Summary of gap between filled and empty levels and maximum atomic spin moment for point defects in crystals that contain tungsten

All values in the table are calculated. They cover the gap between filled and empty levels and maximum atomic spin moment of 9 point defects in crystals that contain tungsten and come from PBE runs in SIESTA.

| crystal | crystal structure | defect | gap between filled and empty levels (eV) | max. spin moment of an atom (μB) |
|---|---|---|---|---|
| WO3 | P4/ncc | 8.33% N | 0.00 | 0.5 |
| WSe2 | – | W-on-Se antisite, sheet, cell of 36 atoms | 0.00 | 1.3 |
| W3MoO12 | P4 | W vacancy (site 2 of 3), cell of 31 atoms | 0.00 | 1.5 |
| Li2HfWO6 | R3 | Pd-doped, cell of 40 atoms | 0.00 | 0.7 |
| BaSrMgWO6 | F-43m | Sr-on-W antisite, cell of 40 atoms | 0.04 | 0.5 |
| WMoPb2O8 | I-4 | In-doped, cell of 24 atoms | 0.17 | 0.5 |
| MgZnW2O8 | P2 | Cl-doped, cell of 24 atoms | 0.52 | 0.6 |
| BaCaW2O8 | I-4 | Cl-doped, cell of 24 atoms | 0.73 | 0.7 |
| ZnCdW2O8 | P2 | 12.5% N | 0.80 | 0.7 |

The maximum atomic spin moment and the gap between filled and empty levels do not appear to be related here in any clear way.